The following 9 crystals that contain oxygen were calculated with PBE in GPAW, and the table gives their band gaps. Mean atomic masses follow from the formula of each crystal and are not results of the calculations. Band gaps from PBE are usually smaller than measured values.

```
crystal    structure  band gap (eV)  mean atomic mass (u)
Na2SO4          Fddd          4.993                    20
HfSnPb2O6       P4mm          2.422                    81
ZnSiO3          Imm2          2.313                    28
KNa2AuO2        Pnnm          2.018                    52
CsO             Immm          1.667                    74
HfGeSn2O8       P2/m          1.252                    51
KLaNb2O6      P4/mmm          0.000                    46
Sr2MnCoO6      Fm-3m          0.000                    39
CuScO2        P4/mmm          0.000                    35
```

The band gap and the mean atomic mass show no consistent trend with respect to each other here.